The table lists 6 crystals of space group I4/mcm that contain platinum. For each crystal it gives the lattice parameter a and formation energy. All values were calculated with r2SCAN in the unnamed code.

```
crystal  a (Å)  formation energy (eV/atom)
Mg2Pt     6.31                       -0.74
AlPt3     5.47                       -0.73
Al2Pt     6.04                       -0.71
GaPt3     5.50                       -0.48
Pt3Ge     5.53                       -0.31
Al5Pt     6.37                       -0.46
```

There is no clear trend of the lattice parameter a with the formation energy in this table. The highest formation energy belongs to Pt3Ge, with -0.31 eV/atom. The lowest belongs to Mg2Pt, with -0.74 eV/atom.